Calculated values of lattice parameter a and formation energy across crystals of space group I4/mcm

This table collects the calculated lattice parameter a and formation energy of 7 crystals of space group I4/mcm. The unnamed code serves for all calculations, which use HSE06.

| crystal | a (Å) | formation energy (eV/atom) |
|---|---|---|
| CaTiS3 | 6.4059 | -1.65 |
| SrPbO3 | 5.8376 | -1.67 |
| SrRuO3 | 5.4962 | -1.85 |
| SrSnO3 | 5.6684 | -2.27 |
| SrTaO3 | 5.6867 | -2.90 |
| CaTiO3 | 5.3568 | -3.27 |
| SrTiO3 | 5.5044 | -3.28 |

Of all entries, CaTiS3 shows the largest lattice parameter a, at 6.4059 Å, while CaTiO3 shows the smallest lattice parameter a, at 5.3568 Å. A larger lattice parameter a mostly goes with a higher formation energy in this set. One exception is SrTaO3: its lattice parameter a is larger than that of SrRuO3 (5.6867 Å against 5.4962 Å), yet its formation energy is lower (-2.90 eV/atom against -1.85 eV/atom). The formation energy separates SrRuO3 (-1.85 eV/atom) from SrTiO3 (-3.28 eV/atom), even though their lattice parameter a nearly matches (5.4962 Å and 5.5044 Å).